Point defects in crystals that contain arsenic and their density of states near the Fermi level and defect formation energy

The table lists the density of states near the Fermi level and defect formation energy of 7 point defects in crystals that contain arsenic, calculated with PBEsol in GPAW.

| crystal | crystal structure | defect | DOS within 0.4 eV of the Fermi level (states/eV per atom) | defect formation energy (eV) |
|---|---|---|---|---|
| Be2Si2As3P | Pm | Be-on-As antisite (site 1 of 3), cell of 32 atoms | 0.14 | 3.5 |
| B2AsN | Pm | As vacancy (site 1 of 3), cell of 23 atoms | 0.21 | 2.5 |
| BaZn2As2 | I4/mmm | Zn-on-As antisite, cell of 25 atoms | 0.24 | 2.2 |
| BaCu4As2 | R-3m | Ba vacancy, cell of 27 atoms | 0.28 | 2.7 |
| Ca2Y2As2C | P-6m2 | C vacancy, cell of 27 atoms | 0.32 | 0.2 |
| Mg3Cu2As2Te | P4/mmm | Mg vacancy (6-fold site), cell of 31 atoms | 0.37 | 1.1 |
| Ni4As3Se5 | R3 | As-on-Se antisite (site 3 of 3), cell of 24 atoms | 0.51 | −0.2 |

Defect formation energy and density of states near the Fermi level are negatively correlated in this set: crystals whose defect formation energy is higher mostly have a lower density of states near the Fermi level. One exception concerns the Ba vacancy in BaCu4As2 and the As vacancy in B2AsN. The defect formation energy is higher for the Ba vacancy in BaCu4As2 (2.7 eV) than for the As vacancy in B2AsN (2.5 eV), whereas the density of states near the Fermi level is higher for the Ba vacancy in BaCu4As2 (0.28 states/eV per atom) than for the As vacancy in B2AsN (0.21 states/eV per atom). No crystal in the table exceeds the defect formation energy of the Be-on-As antisite in Be2Si2As3P (3.5 eV), and none falls below that of the As-on-Se antisite in Ni4As3Se5 (−0.2 eV).